## Calculated Poisson's ratio, formation energy and shear modulus of crystals of three elements

VASP 6.6.1 was used with r2SCAN+D3(BJ) to calculate the Poisson's ratio, formation energy and shear modulus of the 6 crystals of three elements tabulated below.

| crystal | Poisson's ratio | formation energy (eV/atom) | shear modulus (GPa) |
|---|---|---|---|
| TiSeS (P3m1) | 0.22 | −1.45 | 28.2 |
| Sr4SeS3 (Pm-3m) | 0.23 | −2.51 | 35.0 |
| TeCO (R3m) | 0.25 | −0.13 | 4.8 |
| TaMoS4 (P-6m2) | 0.25 | −1.14 | 35.0 |
| AlIn3Se4 (Cm) | 0.26 | −0.70 | 15.7 |
| SiTeS (Ima2) | 0.28 | −0.40 | 6.5 |

- Across the set, formation energy ranges from −2.51 eV/atom for Sr4SeS3 to −0.13 eV/atom for TeCO.
- On the whole, shear modulus and formation energy move in opposite directions: where the shear modulus is higher, the formation energy tends to be lower.
- TaMoS4 and TiSeS go against this tendency. The shear modulus of TaMoS4 is higher (35.0 GPa compared with 28.2 GPa), but its formation energy, at −1.14 eV/atom, is higher than the −1.45 eV/atom of TiSeS.
- Averaged over the 3 entries that contain selenium, the formation energy is −1.55 eV/atom, compared with −0.56 eV/atom for the rest.